This page collects the effective electron mass, effective hole mass and band gap of 6 crystals of two elements, as calculated with rSCAN in Quantum ESPRESSO 7.5. Before these calculations, all structures had been relaxed using PBEsol.

```
crystal            electron mass (mₑ)  hole mass (mₑ)  band gap (eV)
CdS (wurtzite)                    0.1           0.390          1.495
SiC (zinc blende)                 0.3           0.467          1.737
KI (CsCl type)                    0.3           0.836          4.045
AlN (wurtzite)                    0.3           0.661          4.667
CaBr2 (rutile)                    0.7           1.595          4.977
BN (wurtzite)                     0.4           0.654          5.784
```

The band gap is largest for BN and smallest for CdS, at 5.784 eV and 1.495 eV respectively. There is a general tendency here: where the effective electron mass is larger, the band gap is usually larger as well. Comparing CaBr2 and BN shows an exception. The effective electron mass is larger for CaBr2 (0.7 mₑ) than for BN (0.4 mₑ). The band gap, however, is smaller for CaBr2 (4.977 eV) than for BN (5.784 eV).